The density of states near the Fermi level and Fermi velocity reported here for 12 crystals of two elements are calculated values. I obtained them with PBEsol, as implemented in FLEUR, and list them in the table. Before these calculations, I had relaxed all structures with LDA. The mean atomic mass column requires no calculation, as it is determined by the formula of each crystal.

| crystal | structure | DOS within 0.2 eV of the Fermi level (states/eV per atom) | mean Fermi velocity (×10⁵ m/s) | mean atomic mass (u) |
|---|---|---|---|---|
| TiRu | CsCl type | 0.252 | 7.552 | 74.47 |
| TiGe | rock salt | 0.304 | 3.657 | 60.25 |
| PdSb | NiAs type | 0.429 | 8.230 | 114.09 |
| GeSn | NiAs type | 0.508 | 11.005 | 95.67 |
| GeSn | rock salt | 0.513 | 13.584 | 95.67 |
| NbW | Cmmm | 0.582 | 7.987 | 138.37 |
| ZrS | P4/nmm | 0.647 | 5.233 | 61.64 |
| AlRu | CsCl type | 0.766 | 5.737 | 64.03 |
| ScGe | rock salt | 0.822 | 5.330 | 58.79 |
| MgSc | CsCl type | 1.217 | 3.154 | 34.63 |
| CoMo2 | fluorite | 1.252 | 3.438 | 83.61 |
| MnFe3 | C2/m | 1.609 | 2.933 | 55.62 |

Crystals with a higher Fermi velocity tend to have a lower density of states near the Fermi level, although the trend is not strict. The trend breaks down for GeSn (rock salt) relative to TiRu. Its Fermi velocity is higher, at 13.584 ×10⁵ m/s against 7.552 ×10⁵ m/s, but its density of states near the Fermi level is higher, at 0.513 states/eV per atom against 0.252 states/eV per atom. The calculated density of states near the Fermi level is lowest for TiRu, with 0.252 states/eV per atom, and highest for MnFe3, with 1.609 states/eV per atom.